The table lists the net spin moment per atom and density of states near the Fermi level of 8 films with (111) faces. All values were calculated with PW91 in FLEUR. All structures had been relaxed with PBEsol before these calculations.

```json
[
  {"crystal": "CoAu(111)", "crystal structure": "–", "film": "8 Å, Au at the surface", "net moment per atom (μB)": 0.83, "DOS within 0.2 eV of the Fermi level (states/eV per atom)": 0.41},
  {"crystal": "Co(111)", "crystal structure": "–", "film": "8 Å, Co at the surface", "net moment per atom (μB)": 1.66, "DOS within 0.2 eV of the Fermi level (states/eV per atom)": 0.76},
  {"crystal": "CoPd(111)", "crystal structure": "–", "film": "8 Å, Pd at the surface", "net moment per atom (μB)": 0.95, "DOS within 0.2 eV of the Fermi level (states/eV per atom)": 0.85},
  {"crystal": "Ni2Cu3(111)", "crystal structure": "–", "film": "10 Å, Ni at the surface", "net moment per atom (μB)": 0.10, "DOS within 0.2 eV of the Fermi level (states/eV per atom)": 0.97},
  {"crystal": "CoCu3(111)", "crystal structure": "Cu3Au type", "film": "8.2 Å", "net moment per atom (μB)": 0.33, "DOS within 0.2 eV of the Fermi level (states/eV per atom)": 1.03},
  {"crystal": "FeNi3(111)", "crystal structure": "Cu3Au type", "film": "4.0 Å", "net moment per atom (μB)": 1.17, "DOS within 0.2 eV of the Fermi level (states/eV per atom)": 1.08},
  {"crystal": "FeCo(111)", "crystal structure": "–", "film": "8 Å, Fe at the surface", "net moment per atom (μB)": 2.01, "DOS within 0.2 eV of the Fermi level (states/eV per atom)": 1.24},
  {"crystal": "Ni2Rh3(111)", "crystal structure": "–", "film": "11 Å, Ni at the surface", "net moment per atom (μB)": 0.30, "DOS within 0.2 eV of the Fermi level (states/eV per atom)": 1.79}
]
```

The net spin moment per atom is largest for FeCo(111) (2.01 μB) and smallest for Ni2Cu3(111) (0.10 μB). Sorting by net spin moment per atom leaves the density of states near the Fermi level scattered without a visible pattern. In the table, 3 crystals contain nickel. Their mean net spin moment per atom is 0.52 μB, compared with 1.16 μB for the rest.